**Minimum direct gap and density of crystals of three elements**

For 14 crystals of three elements, minimum direct gap and density were calculated with PBEsol, using GPAW.

| crystal | minimum direct gap (eV) | density (g/cm³) |
|---|---|---|
| Pb2Bi2O7 (Fd-3m) | 1.913 | 9.7 |
| HfSnO4 (P2_12_12) | 3.075 | 8.3 |
| Mg4Ta2Se9 (P-3c1) | 0.433 | 5.7 |
| RbBiF4 (R-3m) | 4.601 | 5.7 |
| HfSnSe4 (I-4) | 1.134 | 5.6 |
| CsBrO3 (R3m) | 3.797 | 4.4 |
| Y2TeO6 (R-3) | 3.122 | 4.4 |
| Sc2Ti2Se7 (C2/m) | 0.258 | 4.2 |
| Cs2PbCl6 (Fm-3m) | 1.356 | 4.0 |
| Y2Br3Cl3 (Pm) | 3.250 | 3.9 |
| LiInCl2 (P4/mmm) | 2.554 | 3.8 |
| Mg3HgS4 (P-4m2) | 1.805 | 3.6 |
| CaLiAs (P-6m2) | 1.043 | 3.2 |
| TiSnCl6 (Fm-3m) | 1.461 | 2.4 |

Of all crystals here, Pb2Bi2O7 has the highest density and TiSnCl6 the lowest. Sorting by the minimum direct gap leaves the density without a clear pattern.

HfSnO4 and Y2TeO6 match in minimum direct gap (3.075 eV against 3.122 eV) but not in density (8.3 g/cm³ against 4.4 g/cm³). 4 crystals here contain oxygen. Their density averages 6.7 g/cm³, against 4.2 g/cm³ for the others.